The table lists minimum direct gap and surface energy for 10 films that contain silicon, all calculated with PBE in VASP.

| crystal | crystal structure | film | minimum direct gap (eV) | surface energy (J/m²) |
|---|---|---|---|---|
| SiGeO4(010) | Pc | 21.4 Å | 2.797 | 1.38 |
| Al4SiC2(11-20) | R-3m | 3.6 Å | 1.150 | 1.13 |
| SiGeN2O(010) | Cm | 7.5 Å | 1.520 | 1.80 |
| Al4SiO8(001) | C2/m | 7.4 Å | 2.343 | 1.49 |
| Si6GeC(11-20) | P3m1 | 7.4 Å | 0.620 | 0.70 |
| Si2PbC3(100) | Imm2 | 9.8 Å | 0.552 | 1.95 |
| Si2N2O(110) | Cmc2_1 | 18.9 Å | 3.844 | 1.81 |
| Si3C(100) | Fmm2 | 10.2 Å | 0.612 | 1.10 |
| Si2C(100) | Imm2 | 6.4 Å | 0.532 | 1.56 |
| Si2GeC(100) | Pmn2_1 | 10.0 Å | 0.596 | 0.45 |

Si2N2O(110) shows the largest minimum direct gap here (3.844 eV), Si2C(100) the smallest (0.532 eV). In this table the surface energy and the minimum direct gap show no clear relation.

With a surface energy of 1.80 J/m² and 1.81 J/m², SiGeN2O(010) and Si2N2O(110) are close, but their minimum direct gap differs clearly, 1.520 eV against 3.844 eV. The 4 crystals that contain oxygen have a mean minimum direct gap of 2.626 eV, the others one of 0.677 eV.